Computed transverse speed of sound, Young's modulus and volume per atom of crystals that contain phosphorus

For 20 crystals that contain phosphorus, the table reports the transverse speed of sound, Young's modulus and volume per atom. These are calculated values: UPET was used with PET-OMAD-S throughout. These results do not tell whether every crystal listed can actually be made. Some are known only from calculations.

| crystal | structure | transverse speed of sound (km/s) | Young's modulus (GPa) | volume per atom (Å³) |
|---|---|---|---|---|
| Ta2WMoP4 | Pmm2 | 3.26 | 290.92 | 14.752 |
| Ga4PN3 | P-43m | 3.78 | 198.72 | 13.337 |
| Al2B6AsP7 | P3m1 | 4.85 | 185.85 | 13.543 |
| SrCaRu4P4 | Cmmm | 3.14 | 152.81 | 16.703 |
| Ga2BAs2P | Imm2 | 3.29 | 134.04 | 18.328 |
| Al3BP4 | P-43m | 4.54 | 130.78 | 17.987 |
| Li4Zn4AsP3 | P-43m | 3.51 | 119.09 | 15.621 |
| AlGa3P4 | P-4m2 | 3.45 | 111.45 | 20.200 |
| AlGa2AsP2 | I-4m2 | 3.25 | 106.67 | 21.052 |
| Ga2AsP | Pmn2_1 | 2.91 | 101.79 | 21.341 |
| Al6As2PN3 | P31m | 3.31 | 100.48 | 15.608 |
| Al4SbAsP2 | P-42m | 3.29 | 91.53 | 23.023 |
| Ga2CuPSeS | C222_1 | 2.69 | 90.69 | 19.891 |
| Ga6Sb2AsP3 | P3m1 | 2.65 | 88.19 | 23.145 |
| Al8Sb3As2P3 | Pm | 3.08 | 86.22 | 24.043 |
| In4AsP3 | R3m | 2.45 | 77.21 | 26.094 |
| Al3GaSb3P | Pm | 2.58 | 73.33 | 26.505 |
| InP | NiAs type | 1.98 | 62.14 | 20.741 |
| K4Mg4SbP3 | I4mm | 2.68 | 43.67 | 26.297 |
| AlPSe4 | I-4 | 1.72 | 30.10 | 25.349 |

The largest volume per atom in the table belongs to Al3GaSb3P, at 26.505 Å³. The smallest belongs to Ga4PN3, at 13.337 Å³. In most cases, a crystal whose Young's modulus is higher has a volume per atom that is smaller, although there are exceptions. Compare Ga2BAs2P with Al6As2PN3. Although Ga2BAs2P has the higher Young's modulus (134.04 GPa, against 100.48 GPa for Al6As2PN3), its volume per atom of 18.328 Å³ is larger than the 15.608 Å³ of Al6As2PN3. Ga2AsP and Al6As2PN3 have nearly the same Young's modulus (101.79 GPa and 100.48 GPa), but clearly different values of the volume per atom: 21.341 Å³ and 15.608 Å³. For the 5 crystals in the table that contain antimony, the volume per atom averages 24.603 Å³, while the remaining crystals average 18.703 Å³.